**Survey of band gaps in crystals of space group P3m1**

For this screening we calculated the band gaps of 13 crystals of space group P3m1 using LDA as implemented in PySCF, and the results are collected in the table. All calculations start from structures relaxed earlier with PBE. The column with the mean atomic mass needs no calculation, since it follows from the chemical formula.

```
crystal     mean atomic mass (u)  band gap (eV)
PdPtBiSb                     158            0.0
SiSn2Pb                      118            0.0
Cd2TeSe                      108            0.0
Sn3Te2S                      107            0.0
AlIn2Sb3                     104            0.0
SiSn3                         96            0.0
AlIn2P3                       58            0.8
SiGe                          50            0.5
LiLaO2                        44            1.8
GaAlP2                        40            1.3
GaBPN                         31            0.4
Sc2Al3InN6                    31            1.6
LiGaO2                        27            0.6
```

For the 3 entries that contain tin, the mean band gap comes to 0.0 eV, while the remaining crystals average 0.7 eV. There is a general tendency for a larger band gap to come with a lower mean atomic mass, with some exceptions. Compare LiLaO2 with LiGaO2: the band gap is larger for LiLaO2 (1.8 eV against 0.6 eV), while the mean atomic mass is higher (44 u against 27 u).